Table of mean nearest-neighbour distance and density for crystals of space group P3m1

For 12 crystals of space group P3m1, the mean nearest-neighbour distance and density were calculated with rVV10, using VASP, and are collected in the table. The mean atomic mass is derived from the chemical formula rather than from the calculations.

| crystal | mean nearest-neighbour distance (Å) | mean atomic mass (u) | density (g/cm³) |
|---|---|---|---|
| Si3Ge2SnC2 | 2.1667 | 47 | 4.622 |
| ScGaGe2S5 | 2.5829 | 47 | 3.749 |
| SiSn3C2 | 2.1574 | 68 | 5.720 |
| ReMo3TeS7 | 2.4660 | 69 | 5.943 |
| PtSO | 2.2503 | 81 | 9.084 |
| WMo3Te4S4 | 2.5877 | 93 | 6.885 |
| Pt4Se3SO4 | 2.2969 | 93 | 9.867 |
| WMoTe2S2 | 2.5630 | 100 | 7.374 |
| ZnPbSe2 | 2.6195 | 108 | 5.795 |
| Bi5PTe3Se3 | 3.0257 | 141 | 7.343 |
| Bi5AsTe3Se3 | 3.0436 | 145 | 7.416 |
| Bi5SbTe3Se3 | 3.0748 | 149 | 7.395 |

Where the mean atomic mass is higher, the mean nearest-neighbour distance is usually larger too. Not all crystals follow this pattern. For PtSO, the mean atomic mass is 81 u and thus higher than the 47 u of ScGaGe2S5, while the mean nearest-neighbour distance of PtSO (2.2503 Å) is smaller than that of ScGaGe2S5 (2.5829 Å). Of the listed crystals, Bi5SbTe3Se3 has the largest mean nearest-neighbour distance, at 3.0748 Å, and SiSn3C2 the smallest, at 2.1574 Å. The mean nearest-neighbour distance increases steadily down the group in the series Bi5PTe3Se3 3.0257 Å, Bi5AsTe3Se3 3.0436 Å, Bi5SbTe3Se3 3.0748 Å, in which only one element is varied.